Crystals of space group P-3m1 that contain antimony: elastic constant C13 and lattice parameter a

For 8 crystals of space group P-3m1 that contain antimony, we calculated the elastic constant C13 and lattice parameter a. The calculations used SevenNet-l3i5 and were carried out in SevenNet 0.13.0.

```
crystal      C13 (GPa)  a (Å)
ZrCrSb2           50.9   4.13
Ag3Bi2SbTe6       38.0   4.41
In2AuSb3          32.3   4.37
SrSn2Sb2          16.6   5.41
Ag3Bi2SbSe6       45.5   4.17
Ag3Bi2SbS6        49.8   4.01
SrCa2Sb2          28.6   5.26
HfCrSb2           49.8   4.13
```

- The elastic constant C13 is highest for ZrCrSb2 (50.9 GPa) and lowest for SrSn2Sb2 (16.6 GPa).
- The lattice parameter a and the elastic constant C13 mostly pull in opposite directions. A larger lattice parameter a usually comes with a lower elastic constant C13.
- Compare ZrCrSb2 with Ag3Bi2SbS6. The lattice parameter a is 4.13 Å for ZrCrSb2 and 4.01 Å for Ag3Bi2SbS6. The elastic constant C13 is 50.9 GPa for ZrCrSb2 and 49.8 GPa for Ag3Bi2SbS6. So ZrCrSb2 has the larger lattice parameter a but the higher elastic constant C13.
- Moving one element down its group yields the series Ag3Bi2SbS6 49.8 GPa, Ag3Bi2SbSe6 45.5 GPa, Ag3Bi2SbTe6 38.0 GPa. The elastic constant C13 goes down every time.